# Calculated bulk modulus and volume per atom for crystals that contain silicon

For 7 crystals that contain silicon, we calculated the bulk modulus and volume per atom with PET-OMat-S in UPET 0.3.1, and the results are collected below.

\begin{tabular}{lrr}
\hline
crystal & bulk modulus (GPa) & volume per atom (Å³) \\
\hline
Mg4SiGe3 (Amm2) & 47.9 & 19.5 \\
Si5Ge2Sn5 (P3m1) & 49.6 & 26.9 \\
Lu3Mn3Ga2Si (P-6) & 79.8 & 18.3 \\
TiVSi4 (P2\_1/m) & 140.8 & 13.7 \\
Ti3MoSi4 (Pmm2) & 150.1 & 14.9 \\
VCoPt2Si4 (Pm) & 165.9 & 14.2 \\
Si7SnC8 (P3m1) & 190.1 & 11.2 \\
\hline
\end{tabular}

Broadly speaking, crystals whose bulk modulus is higher mostly have a smaller volume per atom. One exception is Si5Ge2Sn5 against Mg4SiGe3: Si5Ge2Sn5 has the higher bulk modulus (49.6 GPa against 47.9 GPa), yet its volume per atom is larger, at 26.9 Å³ compared with 19.5 Å³. The bulk modulus is highest for Si7SnC8 and lowest for Mg4SiGe3, at 190.1 GPa and 47.9 GPa respectively.